A survey of band gaps in crystals that contain gallium

For 18 crystals that contain gallium, the band gaps were calculated with G0W0@PBE, using VASP 6.6.1. The results are collected in the table that follows. Before these calculations, the structures were relaxed with a different method, PBEsol. Mean atomic masses follow from the chemical formulas and are therefore not computed quantities.

| crystal | mean atomic mass (u) | band gap (eV) |
|---|---|---|
| Al2GaN3 (I-4m2) | 28 | 4.533 |
| AlGaIn2As4 (Pmm2) | 78 | 0.928 |
| GaAl3As4 (P-43m) | 56 | 1.829 |
| Ga4As3P (Pmm2) | 67 | 1.605 |
| Al2GaInSb4 (I-42m) | 91 | 1.063 |
| AlGa5N6 (P3m1) | 38 | 3.417 |
| GaInP2N4O2 (P1) | 33 | 4.826 |
| Ga2AsCl (Pmn2_1) | 62 | 1.511 |
| LiGaC (half-Heusler) | 30 | 1.368 |
| Ga2AsP (Pmn2_1) | 61 | 1.573 |
| GaInP2 (R3m) | 62 | 1.463 |
| Ga4As3P (Amm2) | 67 | 1.558 |
| Al3Ga2BN6 (P31m) | 26 | 4.845 |
| YScGaN3 (Imm2) | 41 | 1.771 |
| AlGaCO (P6_3mc) | 31 | 1.726 |
| SrLaGaO4 (I4mm) | 51 | 5.229 |
| GaTlTeSe (Ima2) | 120 | 0.778 |
| Y2GaN3 (I4/mmm) | 48 | 1.159 |

The band gap ranges from 0.778 eV for GaTlTeSe to 5.229 eV for SrLaGaO4. A higher mean atomic mass usually goes along with a smaller band gap, although the pattern is not strict. The trend fails for GaAl3As4 against LiGaC: GaAl3As4 leads in mean atomic mass (56 u against 30 u), but its band gap is larger (1.829 eV against 1.368 eV). A further departure from the trend concerns Ga4As3P (Pmm2) and Y2GaN3. Although the mean atomic mass of Ga4As3P (Pmm2) is higher, at 67 u compared with 48 u, its band gap is larger, with 1.605 eV against 1.159 eV for Y2GaN3. Those 3 crystals that contain oxygen average 3.927 eV in band gap, while the remaining ones average 1.960 eV.